Ran 8 crystals of three elements in VASP 6.6.1 with PBE+D3(BJ). The table lists the resulting mean nearest-neighbour distance, density and maximum atomic spin moment. Not computed: mean atomic mass. It is fixed by the formula.

```
crystal  structure  mean atomic mass (u)  mean nearest-neighbour distance (Å)  density (g/cm³)  max. spin moment of an atom (μB)
CuSO4        F-43m                    27                               1.5505            2.185                             0.609
VSbO4        P-6m2                    39                               2.0736            5.478                             0.525
VAg2F6       P-3m1                    42                               1.9461            3.674                             0.953
FeSbS4        P3m1                    51                               2.4539            4.472                             1.675
Fe4Te3S       Pmm2                    80                               2.3975            6.901                             2.022
TaReS4       P-6m2                    83                               2.4253            7.663                             0.262
InCuBr4       P3m1                    83                               2.7417            5.324                             0.301
VPt3Se8      P-3m1                   106                               2.5152            8.770                             1.636
```

Largest value of mean nearest-neighbour distance is for InCuBr4 (2.7417 Å). Smallest is for CuSO4 (1.5505 Å). Trend: larger mean nearest-neighbour distance, higher mean atomic mass. It holds for most rows, not all. VSbO4 and VAg2F6 go against this. Mean nearest-neighbour distance: 2.0736 Å for VSbO4, 1.9461 Å for VAg2F6. Mean atomic mass: 39 u for VSbO4, 42 u for VAg2F6. So VSbO4 has the larger mean nearest-neighbour distance but the lower mean atomic mass. Mean nearest-neighbour distance is almost equal for FeSbS4 and TaReS4, at 2.4539 Å and 2.4253 Å. But mean atomic mass is 51 u for FeSbS4 and 83 u for TaReS4.